What follows is a table of 12 crystals that contain iridium together with their density, maximum zone-centre phonon frequency without LO shift, minimum optical phonon frequency and density of states near the Fermi level. The values are not measured but calculated, using PBE as implemented in CP2K.

```
crystal                density (g/cm³)  max. phonon at Γ, no LO shift (cm⁻¹)  min. optical phonon at Γ (cm⁻¹)  DOS within 0.2 eV of the Fermi level (states/eV per atom)
ScIrSi3 (I4mm)                    6.52                                 447.4                               88                                                        0.3
LiAl2Ir (Heusler)                 7.63                                 435.8                              199                                                        0.4
RhIrO4 (Cmmm)                     9.20                                 719.2                              121                                                        0.5
LiZn2Ir (Heusler)                 9.89                                 361.2                              154                                                        0.3
IrMoSi (half-Heusler)            10.49                                 288.1                              239                                                        0.7
IrO2 (rutile)                    11.47                                 732.6                              178                                                        0.5
NbAgIrMo (Pmm2)                  12.59                                 240.2                               90                                                        0.8
IrSi (Pnma)                      12.71                                 424.9                               81                                                        0.4
PdIrGe (P4/nmm)                  12.75                                 268.9                               32                                                        0.7
LaIr3Ge2 (P6/mmm)                13.11                                 257.2                               39                                                        0.4
ZrIr2 (cubic Laves)              15.48                                 247.8                              -81                                                        1.0
TaIr3 (Cu3Au type)               20.97                                 169.9                              121                                                        0.4
```

Of the crystals listed, TaIr3 has the highest density, 20.97 g/cm³, and ScIrSi3 the lowest, at 6.52 g/cm³. The density and the maximum zone-centre phonon frequency without LO shift tend to run in opposite directions: where the density is higher, the maximum zone-centre phonon frequency without LO shift is mostly lower. Compare IrO2 and LiAl2Ir. Although the density of IrO2 is higher (11.47 g/cm³ against 7.63 g/cm³), its maximum zone-centre phonon frequency without LO shift (732.6 cm⁻¹) is higher than the 435.8 cm⁻¹ of LiAl2Ir. In the table of phonon frequencies that follows, a negative entry stands for an imaginary frequency, and its presence indicates that the structure is not stable in the form considered here.